## Table of mean nearest-neighbour distance and surface energy for films that contain nitrogen

Calculations with PET-MAD-S 1.6+D3(BJ) in UPET 0.3.1 yield the mean nearest-neighbour distance and surface energy of 17 films that contain nitrogen, which the table collects.

| crystal | crystal structure | film | mean nearest-neighbour distance (Å) | surface energy (J/m²) |
|---|---|---|---|---|
| ScInPN(11-20) | R3m | 5.6 Å | 2.1587 | 1.06 |
| Sc5GaN6(100) | C2/m | 13.5 Å | 2.1765 | 1.68 |
| ScN(001) | rock salt | 15.8 Å | 2.2057 | 1.83 |
| Y2Sc2InN5(100) | C2/m | 19.1 Å | 2.1967 | 3.52 |
| Sc5AlN6(100) | C2/m | 13.4 Å | 2.1503 | 1.67 |
| Si3N4(0001) | P6_3/m | 5.8 Å | 1.6531 | 3.12 |
| GaAl3N4(11-20) | P3m1 | 7.9 Å | 1.8408 | 2.59 |
| NaLi2Sc3N3Cl3(010) | Cm | 15.0 Å | 2.1916 | 1.35 |
| ZnGeN2(100) | Pna2_1 | 10.9 Å | 1.8427 | 2.07 |
| Al2In2AsN3(010) | Cm | 3.5 Å | 1.9322 | 0.74 |
| AlBN2(11-20) | R3m | 7.1 Å | 1.5911 | 1.61 |
| GaInN2(11-20) | P3m1 | 10.1 Å | 1.9566 | 1.59 |
| Sc3Al2N5(110) | I4/mmm | 6.5 Å | 2.0512 | 1.58 |
| YAlN2(11-20) | R-3m | 8.0 Å | 2.0569 | 2.44 |
| YSc2InN4(010) | C2/m | 6.6 Å | 2.1071 | 2.54 |
| GaIn3N4(11-20) | R3m | 5.2 Å | 2.0024 | 1.70 |
| Lu2YN3(010) | Immm | 9.6 Å | 2.3118 | 1.62 |

With 3.52 J/m², Y2Sc2InN5(100) has the highest surface energy of all, while the surface energy of Al2In2AsN3(010), 0.74 J/m², is the lowest in the table. In this table, the surface energy and the mean nearest-neighbour distance are not related in any clear way. Among the crystals, 4 contain yttrium. Their surface energies average 2.53 J/m², those of the others 1.74 J/m². A nearly equal surface energy, 1.61 J/m² for AlBN2(11-20) and 1.59 J/m² for GaInN2(11-20), does not mean a similar mean nearest-neighbour distance. The values are 1.5911 Å and 1.9566 Å.